# Minimum direct gap and effective hole mass of crystals of three elements

The minimum direct gap and effective hole mass given below were computed for 8 crystals of three elements at the r2SCAN+rVV10 level, with VASP used for all runs. The crystal structures had been relaxed beforehand with rVV10, a different method from the one used here.

\begin{tabular}{lrrr}
\hline
crystal & structure & minimum direct gap (eV) & hole mass (mₑ) \\
\hline
Ge2As2Te5 & P-3m1 & 0.4 & 0.12 \\
HfIn2Se3 & P2\_1/m & 0.4 & 0.26 \\
SrSnO2 & Cmc2\_1 & 1.2 & 0.47 \\
WMo3Se12 & Pm & 0.4 & 0.49 \\
In2SiS3 & P-1 & 2.0 & 0.56 \\
ZrSn3S8 & P-3m1 & 1.8 & 0.75 \\
WMo3S12 & Pm & 1.1 & 1.07 \\
WMo3O12 & Pm & 2.7 & 1.73 \\
\hline
\end{tabular}

On the whole, effective hole mass increases along with minimum direct gap: where the minimum direct gap is larger, the effective hole mass is usually larger too. A counterexample is given by In2SiS3 and WMo3S12. Although In2SiS3 has the larger minimum direct gap (2.0 eV against 1.1 eV), a smaller effective hole mass is obtained for it (0.56 mₑ against 1.07 mₑ).